# Computed band gap and density across crystals of space group Pc

This table contains 11 crystals of space group Pc and their band gap and density, each calculated with PBEsol in Quantum ESPRESSO.

| crystal | band gap (eV) | density (g/cm³) |
|---|---|---|
| TaNbW2Si6Ge2 | 0.000 | 9.292 |
| TaNbP2 | 0.000 | 8.989 |
| HfNbO4 | 0.000 | 8.715 |
| ScTaO4 | 2.986 | 7.494 |
| Fe2GeSeS2 | 0.346 | 6.429 |
| ZrNbO4 | 0.000 | 6.366 |
| AlIn3N4 | 0.431 | 6.337 |
| Cs2ZnCdO3 | 0.878 | 6.334 |
| AlGaIn2N4 | 0.861 | 6.126 |
| Zn2Cd4Se3S3 | 0.771 | 5.171 |
| Na2BeSiO4 | 4.536 | 2.835 |

- Of the crystals listed, TaNbW2Si6Ge2 has the highest density (9.292 g/cm³) and Na2BeSiO4 the lowest density (2.835 g/cm³).
- The band gap is mostly smaller where the density is higher, though not in every case.
- The tendency does not hold for ScTaO4 and AlIn3N4. The density of ScTaO4 is higher, 7.494 g/cm³ against 6.337 g/cm³, but its band gap, 2.986 eV, is larger than that of AlIn3N4, 0.431 eV.
- The 3 crystals that contain tantalum have a mean density of 8.592 g/cm³, the others one of 6.039 g/cm³.